### Table: maximum atomic spin moment, density and volume per atom of crystals that contain nickel

For 13 crystals that contain nickel, we calculated the maximum atomic spin moment, density and volume per atom with vdW-DF-cx, using VASP. The results are collected in the following table.

```
crystal	structure	max. spin moment of an atom (μB)	density (g/cm³)	volume per atom (Å³)
Fe2Ni3Au3	P-4m2	2.976	13.6	13.4
Co3Ni3PtW	P-4m2	0.897	13.2	11.5
Co3Ni3CuPt	P-4m2	1.731	11.3	11.2
FeCo3Ni3Pt	P-4m2	2.621	11.2	11.2
Fe2Co2Ni7Cu	P-4m2	2.625	9.2	10.6
Fe2Co3Ni3	P-4m2	2.666	9.1	10.6
CrFe2Co2Ni7	P-4m2	2.831	9.0	10.6
MnFe2Co2Ni7	P-4m2	3.015	9.0	10.7
TiFe2Co2Ni7	P-4m2	2.769	8.8	10.9
FeNi	CsCl type	2.670	8.6	11.1
Mn2Fe4CoNi	Pmmm	2.788	8.4	11.1
MnFe2Ni	Pmmm	2.775	8.3	11.2
Mn2GaNiN	P4/mmm	1.599	7.9	10.6
```

Knowing the density of a crystal here does not tell you much about its maximum atomic spin moment. The density is almost equal for Co3Ni3CuPt (11.3 g/cm³) and FeCo3Ni3Pt (11.2 g/cm³). Their maximum atomic spin moment differs clearly, with 1.731 μB against 2.621 μB. The largest maximum atomic spin moment in the table belongs to MnFe2Co2Ni7, with 3.015 μB, and the smallest to Co3Ni3PtW, with 0.897 μB.